## A table of layer spacing, minimum direct gap and mean nearest-neighbour distance for sheets that contain bismuth

The table lists the layer spacing, minimum direct gap and mean nearest-neighbour distance of 9 sheets that contain bismuth, all calculated with PBE+D3 in CP2K.

| crystal | form | layer spacing (Å) | minimum direct gap (eV) | mean nearest-neighbour distance (Å) |
|---|---|---|---|---|
| Bi2Te3 | 2 layers | 10.25 | 0.58 | 3.1255 |
| Bi3SbTe6 | 2 layers | 10.30 | 0.50 | 3.0919 |
| BiSbTe3 | 2 layers | 10.25 | 0.46 | 3.0817 |
| BiSbTe2Se | turned 180°, Te over Se | 10.24 | 0.58 | 3.0399 |
| Bi2Se2S | 2 layers | 9.50 | 0.56 | 2.8990 |
| Bi2S3 | 2 layers | 9.16 | 0.70 | 2.8051 |
| InBiSe3 | 2 layers | 9.47 | 0.58 | 2.7916 |
| InBi2SbS6 | 2 layers | 8.89 | 1.02 | 2.5894 |
| Bi2S2O | 2 layers | 14.04 | 0.74 | 2.5315 |

On the whole, the minimum direct gap is smaller where the mean nearest-neighbour distance is larger, although the rule is not strict. Not every pair fits, however. Compared with BiSbTe3, Bi2Te3 has the larger mean nearest-neighbour distance, 3.1255 Å against 3.0817 Å, and still its minimum direct gap of 0.58 eV is larger than the 0.46 eV of BiSbTe3.

Among these crystals, BiSbTe3 has the smallest minimum direct gap, 0.46 eV, and InBi2SbS6 the largest, 1.02 eV. The mean minimum direct gap is 0.76 eV for the 4 crystals that contain sulfur and 0.54 eV for those that do not.